### Overview of formation energy and net spin moment per atom in crystals of space group R32

The table below lists the formation energy and net spin moment per atom of 6 crystals of space group R32, all calculated with PBEsol in SIESTA 5.4.2.

```
crystal        formation energy (eV/atom)  net moment per atom (μB)
LaRu2BiO6                         −1.6769                     0.173
Ca6Ti2CoNiO12                     −2.8002                     0.227
Co3Au3O8                          −0.4147                     0.317
LaV2BiO6                          −2.4986                     0.386
LaFe2BiO6                         −1.9564                     0.636
Mn3Au3O8                          −0.7834                     0.765
```

For these crystals, net spin moment per atom and formation energy vary largely independently of each other. Of all entries, Ca6Ti2CoNiO12 has the lowest formation energy and Co3Au3O8 the highest, at −2.8002 eV/atom and −0.4147 eV/atom respectively.